### Computed band gaps of crystals that contain selenium

This table holds calculated band gaps for 11 crystals that contain selenium. The calculations used HSE06@PBE and were run in GPAW. The crystal structures used here had been relaxed beforehand with PBEsol. The mean atomic mass is fixed by the formula of each crystal, so it is not an output of the calculations.

```
crystal     structure  mean atomic mass (u)  band gap (eV)
Zn3SeS2         I-4m2                  56.5            2.9
NaYSe2           R-3m                  67.5            2.8
Al2Se3             R3                  58.2            2.1
SrPbSe2          R-3m                 113.2            2.0
Na3PSe4       P-42_1c                  52.0            1.9
ZnIn2Se4        I-42m                  87.3            1.7
CdPbSe2           R3m                 119.4            1.5
GePbSeS        Pmc2_1                  97.7            1.2
LiIn2AuSe4        I-4                  93.7            1.1
InTlTeSe         Ima2                 131.4            0.7
BiSbTe2Se          Cm                 133.0            0.2
```

The band gap is largest for Zn3SeS2 (2.9 eV) and smallest for BiSbTe2Se (0.2 eV). Crystals with a larger band gap mostly have a lower mean atomic mass. NaYSe2 does not follow this: its band gap is larger than that of Na3PSe4 (2.8 eV against 1.9 eV), yet its mean atomic mass is higher (67.5 u against 52.0 u). I found a further exception in SrPbSe2 and ZnIn2Se4. The band gap of SrPbSe2 is larger (2.0 eV versus 1.7 eV for ZnIn2Se4), but its mean atomic mass is higher than that of ZnIn2Se4 (113.2 u versus 87.3 u).